We calculated the density and mean nearest-neighbour distance of 13 crystals that contain germanium with PBE, using VASP, and collected the results in the table. Unlike the other columns, the mean atomic mass comes from the chemical formula, not from the calculations.

```
crystal             mean atomic mass (u)  density (g/cm³)  mean nearest-neighbour distance (Å)
Ge7Pb5 (P3)                       128.70              6.8                               2.6492
Ge2SnPb3C2 (P3m1)                 113.70              7.9                               2.5265
LaInGe (P6_3/mmc)                 108.79              6.8                               2.9230
HfTiGe2 (Pmma)                     92.90              8.7                               2.7019
Ni2PtRuGe4 (Pm)                    88.01              9.7                               2.4275
Si5GeSb8 (Pm)                      84.80              4.2                               2.6562
ZrTaSi2Ge2 (C2)                    78.93              8.0                               2.6461
HfNb3Si3Ge (Pm)                    76.76              7.8                               2.5480
Cu2GeSe3 (Imm2)                    72.77              5.4                               2.4194
Si3Ge3Sn2C2 (Imm2)                 56.36              5.0                               2.1986
WSiGeS6 (P2)                       52.99              2.7                               2.1824
Hf2TiGeO8 (P1)                     50.46              7.7                               1.9064
Si3Ge (R3m)                        39.22              3.1                               2.3798
```

Start with the extremes: the mean nearest-neighbour distance is largest for LaInGe, at 2.9230 Å, and smallest for Hf2TiGeO8, at 1.9064 Å. Crystals with a higher mean atomic mass mostly have a larger mean nearest-neighbour distance as well. Si5GeSb8 and Ge2SnPb3C2 break the rule: Ge2SnPb3C2 has a higher mean atomic mass (113.70 u against 84.80 u) and still a smaller mean nearest-neighbour distance (2.5265 Å against 2.6562 Å).